Below are 12 point defects in crystals that contain platinum with their change in volume per atom, substitution energy and distance to the site's neighbours. All values come from PBEsol calculations run in VASP 6.6.1.

| crystal | crystal structure | defect | change in volume (%) | substitution energy (eV) | mean distance to neighbours (Å) |
|---|---|---|---|---|---|
| PdPtGe | Amm2 | Pb-doped, cell of 27 atoms | 2.753 | 2.058 | 2.71 |
| PdPtSi | C2/m | In-doped, cell of 24 atoms | 2.459 | 2.437 | 2.75 |
| ZrTiPt2Si2 | Pmn2_1 | Ga-doped, cell of 24 atoms | 0.697 | 0.900 | 2.65 |
| Ti2VPt | Heusler | Ag-doped, cell of 32 atoms | 0.646 | 2.869 | 2.72 |
| Al2Pt | I4/mmm | Ag-doped, +1% biaxial strain in the (001) plane, cell of 24 atoms | 0.634 | 2.441 | 2.64 |
| LaPtSb | half-Heusler | Cd-doped, cell of 24 atoms | 0.271 | 1.804 | 3.02 |
| SrPdPtAs2 | Cmme | Zn-doped, cell of 30 atoms | 0.145 | 0.688 | 2.55 |
| PdPtTe4 | P-3m1 | Br-doped, cell of 24 atoms | −0.123 | 0.435 | 2.75 |
| Al4Ni3Pt | Cmmm | Zn-doped, cell of 32 atoms | −0.134 | 1.707 | 2.73 |
| PtBi | NiAs type | Pb-doped, cell of 32 atoms | −0.195 | 0.043 | 2.87 |
| Pt2Si | I4/mmm | Ir-doped, cell of 24 atoms | −0.679 | 0.140 | 2.68 |
| Pt3Pb | Cu3Au type | Cd-doped, cell of 32 atoms | −0.869 | −0.672 | 2.84 |

The substitution energy is highest for Ag-doped Ti2VPt and lowest for Cd-doped Pt3Pb, with values of 2.869 eV and −0.672 eV. The substitution energy mostly follows the change in volume per atom. A crystal whose change in volume per atom is larger usually also has a higher substitution energy. An exception appears with Pb-doped PdPtGe, whose change in volume per atom of 2.753 % exceeds that of Ag-doped Ti2VPt (0.646 %). Its substitution energy, 2.058 eV, is nevertheless lower than that of Ag-doped Ti2VPt, 2.869 eV.

The pure elements serve as the reservoir for added or removed atoms, and all defects are neutral.